# Crystals that contain oxygen compared by density and mean nearest-neighbour distance

This table holds calculated values of density and mean nearest-neighbour distance for 6 crystals that contain oxygen. The calculations used MACE-MPA-0 and were run in MACE. The mean atomic mass is not a result of the calculations. It follows directly from the formula.

```
crystal	structure	mean atomic mass (u)	density (g/cm³)	mean nearest-neighbour distance (Å)
CsScW2O8	P-3m1	56.13	4.3	1.97
ZnNi2O4	spinel	35.25	5.7	1.97
SiGe2SnO8	Cmm2	35.00	5.8	1.87
La4Al3GaO12	R-3	44.91	6.5	2.04
BaHf2O5	C2/m	71.79	7.8	2.10
HfNbIr2O8	C2/m	65.32	9.1	2.03
```

The mean atomic mass and the mean nearest-neighbour distance tend to move together. Where the mean atomic mass is higher, the mean nearest-neighbour distance is mostly larger too. CsScW2O8 and La4Al3GaO12 go against this tendency. CsScW2O8 has the higher mean atomic mass (56.13 u against 44.91 u), yet its mean nearest-neighbour distance, 1.97 Å, is smaller than that of La4Al3GaO12, 2.04 Å. Of all entries, BaHf2O5 has the largest mean nearest-neighbour distance, 2.10 Å, and SiGe2SnO8 the smallest, 1.87 Å.